Formation energy, density and mean nearest-neighbour distance of crystals that contain titanium

We calculated the formation energy, density and mean nearest-neighbour distance of 15 crystals that contain titanium with SevenNet-0, running the calculations in SevenNet 0.13.0. The table gathers the results. Note the difference in origin: the mean atomic mass follows from the formula, not from the calculations.

| crystal | mean atomic mass (u) | formation energy (eV/atom) | density (g/cm³) | mean nearest-neighbour distance (Å) |
|---|---|---|---|---|
| Sr2HfTiO6 (P4/mbm) | 49.8 | -3.299 | 6.33 | 2.1336 |
| LaTiO3 (I4/mcm) | 47.0 | -3.264 | 6.27 | 2.1156 |
| LaSc2TiO6 (P-3m1) | 37.3 | -3.208 | 4.57 | 2.1053 |
| NaLaTi2O6 (I-42m) | 35.4 | -3.067 | 4.98 | 2.0779 |
| CaTi2PbO6 (I-42m) | 43.9 | -2.736 | 6.06 | 2.0937 |
| HfTiPb2O6 (P4/mmm) | 73.7 | -2.440 | 9.06 | 2.1666 |
| ZrTi5N6 (C2/m) | 34.6 | -1.754 | 5.71 | 2.1221 |
| HfTi3NbN5 (R3m) | 48.5 | -1.617 | 7.80 | 2.1604 |
| HfTiTaNbN4 (P2/m) | 69.5 | -1.397 | 10.72 | 2.1849 |
| Ti2NbCN2 (Immm) | 38.1 | -1.330 | 6.16 | 2.1394 |
| Ti5SnN6 (C2/m) | 36.8 | -1.308 | 5.98 | 2.1199 |
| TiGeN2O (P2_1) | 32.9 | -1.238 | 3.47 | 1.8128 |
| HfTi2Si2 (I4/mmm) | 66.1 | -0.738 | 6.59 | 2.5313 |
| TiZn2Co (P4/mmm) | 59.4 | -0.158 | 7.35 | 2.5415 |
| HfTiIn2Si2 (P-3m1) | 85.4 | -0.006 | 7.54 | 2.7913 |

Scanning the mean nearest-neighbour distance column, you will find the largest value for HfTiIn2Si2, at 2.7913 Å, and the smallest for TiGeN2O, at 1.8128 Å. As a rough rule, crystals with a larger mean nearest-neighbour distance also tend to have a higher mean atomic mass. The trend breaks for ZrTi5N6 and CaTi2PbO6: ZrTi5N6 has a larger mean nearest-neighbour distance (2.1221 Å, against 2.0937 Å for CaTi2PbO6), but the mean atomic mass of ZrTi5N6 is lower, at 34.6 u against 43.9 u. A second case worth looking at involves TiZn2Co and HfTiPb2O6. Here TiZn2Co has the larger mean nearest-neighbour distance, with 2.5415 Å against 2.1666 Å for HfTiPb2O6. Its mean atomic mass, however, is lower, at 59.4 u compared with 73.7 u for HfTiPb2O6. For Sr2HfTiO6, the mean nearest-neighbour distance is 2.1336 Å and the mean atomic mass is 49.8 u. For HfTiPb2O6, the mean nearest-neighbour distance is 2.1666 Å, close to that of Sr2HfTiO6, but the mean atomic mass is 73.7 u.